For 6 films that contain palladium, surface energy, density of states near the Fermi level and mean nearest-neighbour distance were computed at the rev-vdW-DF2 level using CP2K 2026.2 and are summarized in the table.

| crystal | crystal structure | film | surface energy (J/m²) | DOS within 0.2 eV of the Fermi level (states/eV per atom) | mean nearest-neighbour distance (Å) |
|---|---|---|---|---|---|
| HfPdBi(110) | I4mm | 14.3 Å | 1.20 | 0.67 | 2.836 |
| PdTe(10-10) | NiAs type | 14.4 Å | 0.67 | 0.53 | 2.805 |
| BaPdAs(11-20) | P-6m2 | 10.8 Å | 0.91 | 0.80 | 2.782 |
| PdSn(001) | Pnma | 12.6 Å | 1.09 | 0.49 | 2.715 |
| PdTeSe(11-20) | P3m1 | 9.8 Å | 0.82 | 0.35 | 2.553 |
| PdPtSi2(100) | Pmn2_1 | 5.3 Å | 1.65 | 0.44 | 2.410 |

The largest mean nearest-neighbour distance is found for HfPdBi(110), the smallest mean nearest-neighbour distance for PdPtSi2(100). The data show a general trend of mean nearest-neighbour distance rising with density of states near the Fermi level. For BaPdAs(11-20) and HfPdBi(110) the trend does not hold: BaPdAs(11-20) has the higher density of states near the Fermi level (0.80 states/eV per atom, 0.67 states/eV per atom for HfPdBi(110)), and its mean nearest-neighbour distance of 2.782 Å is smaller than the 2.836 Å of HfPdBi(110).